For this table we calculated the band gap, electron affinity and ionisation energy of 6 films that contain oxygen, using BLYP as implemented in SIESTA. Structure relaxation was done in an earlier step, using PBE.

\begin{tabular}{lrrrrr}
\hline
crystal & crystal structure & film & band gap (eV) & electron affinity (eV) & ionisation energy (eV) \\
\hline
MgV2O6(010) & C2/m & 5.2 Å & 2.51 & 4.840 & 7.3 \\
TiSiO4(100) & Cmmm & 12.6 Å & 1.36 & 5.954 & 7.3 \\
YTaO4(010) & C2/c & 5.5 Å & 4.00 & 2.718 & 6.7 \\
Al2O3(001) & C2/m & 22.0 Å & 2.89 & 3.481 & 6.4 \\
Lu2Si2O7(110) & C2/m & 16.0 Å & 4.13 & 2.101 & 6.2 \\
LaAsO3(001) & P2\_1/m & 18.2 Å & 2.71 & 1.934 & 4.6 \\
\hline
\end{tabular}

The electron affinity mostly runs against the band gap: when the band gap is larger, the electron affinity is usually smaller. One exception is YTaO4(010). Its band gap is larger than that of LaAsO3(001) (4.00 eV against 2.71 eV), yet its electron affinity is larger (2.718 eV against 1.934 eV). Among the crystals in the table, Lu2Si2O7(110) has the largest band gap at 4.13 eV, and TiSiO4(100) has the smallest at 1.36 eV.